Point defects in crystals that contain hafnium: outward shift of the neighbours and gap between filled and empty levels

The outward shift of the neighbours and gap between filled and empty levels shown for the following 15 point defects in crystals that contain hafnium were obtained by calculation, with rev-vdW-DF2 as the method and VASP as the code.

\begin{tabular}{lrrrr}
\hline
crystal & crystal structure & defect & mean outward shift of neighbours (Å) & gap between filled and empty levels (eV) \\
\hline
HfTiS4 & P-3m1 & Hf vacancy, cell of 23 atoms & 0.228 & 0.6 \\
Zr2HfSe3S3 & P3m1 & Zr vacancy (site 1 of 2), cell of 35 atoms & 0.193 & 0.4 \\
Hf2Se3S & P3m1 & Hf vacancy (next to 3 S and 3 Se), cell of 23 atoms & 0.192 & 0.4 \\
Hf2Sn2Se5S3 & P3m1 & Sn-on-Hf antisite (site 1 of 2), cell of 36 atoms & 0.057 & 0.0 \\
ZrHf3Se5S3 & Cm & Se-on-S antisite (site 2 of 3), cell of 24 atoms & 0.029 & 0.4 \\
HfSnSe4 & P-3m1 & Se vacancy (next to 3 Sn), cell of 23 atoms & 0.027 & 0.2 \\
ZrHf2Se4S2 & P3m1 & Zr-on-Hf antisite (next to 3 S and 3 Se), cell of 36 atoms & 0.019 & 0.2 \\
ZrHfSn2Se4S4 & P3m1 & Se vacancy (site 3 of 4), cell of 35 atoms & 0.015 & 0.2 \\
ZrHf2Se3S3 & P3m1 & Hf vacancy (next to 6 S), cell of 35 atoms & 0.009 & 0.0 \\
ZrHfSe4 & P-3m1 & Zr vacancy, +1.5\% biaxial strain in the (0001) plane, cell of 23 atoms & -0.005 & 0.6 \\
HfPtSe2S2 & Pm & S-on-Se antisite (next to 1 Hf and 2 Pt), cell of 24 atoms & -0.011 & 0.5 \\
Hf2SeS3 & P3m1 & S-on-Se antisite, cell of 24 atoms & -0.021 & 0.7 \\
Hf2TiS6 & C2/m & Ti-on-Hf antisite, cell of 27 atoms & -0.081 & 0.3 \\
HfSeS & P3m1 & Hf vacancy (site 5 of 5), cell of 44 atoms & -0.229 & 0.2 \\
HfWS4 & P-6m2 & W-on-S antisite (next to 3 W), cell of 24 atoms & -0.231 & 0.0 \\
\hline
\end{tabular}

The gap between filled and empty levels does not follow the outward shift of the neighbours in any clear way across this set. The outward shift of the neighbours is largest for the Hf vacancy in HfTiS4 and smallest for the W-on-S antisite in HfWS4, with values of 0.228 Å and -0.231 Å.